Calculated density, volume per atom and formation energy of crystals that contain mercury

For this report I calculated the density, volume per atom and formation energy of 8 crystals that contain mercury, using PET-OMat-S in UPET, and the results are gathered in the table below.

```
crystal                density (g/cm³)  volume per atom (Å³)  formation energy (eV/atom)
Ta2HgMo (Heusler)                 15.1                  18.1                        0.33
ZnGaHgBi2 (P2/m)                   8.5                  29.4                        0.18
Ca2Hg2SeC (P-6)                    7.1                  22.4                       -0.10
Zn2HgTe3 (I2_12_12_1)              6.9                  28.5                       -0.24
CdHgSn2Se2 (Pccm)                  6.9                  28.4                       -0.26
Zn2Hg2Te2SeS (P3m1)                6.4                  29.1                       -0.35
Zn3Hg3TeSe3S2 (P31m)               6.3                  26.7                       -0.39
MgHgSe2 (P-4m2)                    5.5                  28.8                       -0.71
```

Crystals whose density is higher mostly turn out to have a higher formation energy as well.